I ran MACE-MPA-0 calculations in MACE 0.3.16 on 17 crystals that contain iron to get their transverse speed of sound and longitudinal speed of sound. The table gives the results.

| crystal | transverse speed of sound (km/s) | longitudinal speed of sound (km/s) |
|---|---|---|
| CrFeB8 (P2/m) | 6.7 | 11.08 |
| MnFe7B4 (Cmm2) | 4.4 | 7.34 |
| La2AlFeO6 (P4/mmm) | 4.0 | 6.97 |
| Fe2SbAsS2 (Pc) | 3.7 | 6.11 |
| AlFe2Mo (Heusler) | 3.4 | 6.53 |
| Fe4Co3Ni (Cmmm) | 3.3 | 6.19 |
| CrFeNi2 (P4mm) | 3.1 | 5.99 |
| MnFeNi6 (Pmm2) | 3.1 | 5.89 |
| Fe2CoNi4Pt (Pmm2) | 3.1 | 5.69 |
| Mn2Fe3 (Fmmm) | 3.1 | 4.99 |
| Mn2Fe3CoNi4 (P4mm) | 3.0 | 5.30 |
| FeNi2Pt (Pmm2) | 2.8 | 5.28 |
| FeN (rock salt) | 2.8 | 4.80 |
| Zr2FePt3 (R-3m) | 2.5 | 4.84 |
| Fe3NiAsP (Pmn2_1) | 2.5 | 5.14 |
| MnFe5Co2NiPt (Pm) | 2.4 | 5.01 |
| K2FeCoSe4 (C2) | 1.4 | 2.68 |

CrFeB8 has the highest transverse speed of sound in the table, 6.7 km/s, and K2FeCoSe4 the lowest, 1.4 km/s. Crystals with a higher transverse speed of sound mostly have a higher longitudinal speed of sound as well, though not without exceptions. An exception I find is Mn2Fe3, whose transverse speed of sound (3.1 km/s) is higher than that of FeNi2Pt (2.8 km/s) while its longitudinal speed of sound (4.99 km/s) is lower than that of FeNi2Pt (5.28 km/s).